# Computed Young's modulus, bulk modulus and maximum zone-centre phonon frequency without LO shift for a set of crystals of space group Cmmm

For 17 crystals of space group Cmmm, the Young's modulus, bulk modulus and maximum zone-centre phonon frequency without LO shift were calculated with PBEsol, using the unnamed code, and are listed below.

| crystal | Young's modulus (GPa) | bulk modulus (GPa) | max. phonon at Γ, no LO shift (cm⁻¹) |
|---|---|---|---|
| TaW7 | 371.7 | 308 | 219.6 |
| WSiO4 | 425.9 | 306 | 885.4 |
| VIrO4 | 248.8 | 275 | 711.2 |
| TaMoO4 | 298.6 | 269 | 709.8 |
| TaNb3O8 | 260.6 | 258 | 676.3 |
| TiSiO4 | 376.1 | 256 | 849.0 |
| AlMoO4 | 350.8 | 244 | 845.5 |
| HfTaMo4 | 278.2 | 230 | 272.2 |
| HfGeO4 | 292.9 | 225 | 794.0 |
| W2Si3Ge | 438.5 | 222 | 437.8 |
| CoMoSi4 | 210.8 | 190 | 422.6 |
| TiMo | 140.7 | 190 | 236.0 |
| TaSbO5 | 148.6 | 137 | 1025.0 |
| MgFeF4 | 92.1 | 103 | 502.1 |
| La4TeSO4 | 78.9 | 75 | 534.8 |
| GaIn3 | 13.7 | 46 | 126.7 |
| InBiF4 | 19.9 | 30 | 405.7 |

The bulk modulus is highest for TaW7, at 308 GPa, and lowest for InBiF4, at 30 GPa. In most cases, a higher Young's modulus goes with a higher bulk modulus. W2Si3Ge and VIrO4 depart from this tendency. The Young's modulus of W2Si3Ge is higher (438.5 GPa against 248.8 GPa), but its bulk modulus is lower (222 GPa against 275 GPa).